Calculated values: surface energy and mean nearest-neighbour distance of films with (110) faces that contain copper

This table covers 12 films with (110) faces that contain copper. Their surface energy and mean nearest-neighbour distance were obtained from calculations with MACE-MPA-0 in MACE 0.3.16.

| crystal | crystal structure | film | surface energy (J/m²) | mean nearest-neighbour distance (Å) |
|---|---|---|---|---|
| CuInS2(110) | I-42d | 5.8 Å | 0.413 | 2.31 |
| CuBr(110) | zinc blende | 8.1 Å | 0.044 | 2.35 |
| Ni2Cu3(110) | I4/mmm | 7.0 Å | 1.767 | 2.46 |
| CoCu3(110) | P4/mmm | 5.2 Å | 1.617 | 2.48 |
| Zn2NiCu(110) | P4/mmm | 5.8 Å | 1.283 | 2.50 |
| Al3NiCuIr(110) | P4mm | 8.4 Å | 1.369 | 2.50 |
| AlNiCuRh(110) | Pmm2 | 4.3 Å | 1.302 | 2.51 |
| Ga2Cu(110) | antifluorite | 10.2 Å | 0.748 | 2.54 |
| Al2CuRu(110) | P4/mmm | 8.5 Å | 1.591 | 2.55 |
| InCuTe2(110) | I-42d | 4.4 Å | 0.264 | 2.60 |
| CuSn4(110) | Ccce | 8.3 Å | 0.364 | 2.70 |
| Zr2Cu(110) | I4/mmm | 11.3 Å | 1.585 | 2.78 |

Across the table, the surface energy and the mean nearest-neighbour distance vary without a recognizable connection. The mean surface energy is 1.430 J/m² for the 4 crystals that contain nickel and 0.828 J/m² for all other crystals in the table. The surface energy ranges from 0.044 J/m² for CuBr(110) to 1.767 J/m² for Ni2Cu3(110).